Here are 13 films with (100) faces, and for each one we've got the density of states near the Fermi level and work function, computed with PBEsol using GPAW.

```
crystal         crystal structure                     film  DOS within 0.2 eV of the Fermi level (states/eV per atom)  work function (eV)
CaMnSi(100)                P4/nmm                    7.8 Å                                                      0.604                 3.3
Ti3AlSi2(100)                   –  10 Å, Al at the surface                                                      0.686                 3.4
LuC2(100)                  I4/mmm                    5.3 Å                                                      0.312                 3.5
FeMoSi2(100)                 P2_1                   14.0 Å                                                      0.828                 3.9
Al7Ni2Cu9(100)                  –   9 Å, Ni at the surface                                                      0.503                 4.6
NbVO4(100)                  I-4m2                    3.9 Å                                                      0.474                 4.6
SiC(100)                     Ama2                    7.2 Å                                                      0.200                 4.6
CoNiSi4(100)                 Pmmn                    3.8 Å                                                      0.439                 4.7
Pd2SiGe(100)               Pmn2_1                    3.4 Å                                                      0.415                 4.8
Ta2AsP(100)                  Imm2                    6.7 Å                                                      0.471                 4.8
Al2CoNi(100)                 Pmma                    6.1 Å                                                      0.602                 4.9
IrRe3(100)                 I4/mmm                    7.7 Å                                                      1.022                 5.0
OsO2(100)                  rutile                    8.9 Å                                                      0.486                 5.5
```

There's no obvious trend connecting work function with density of states near the Fermi level in these data.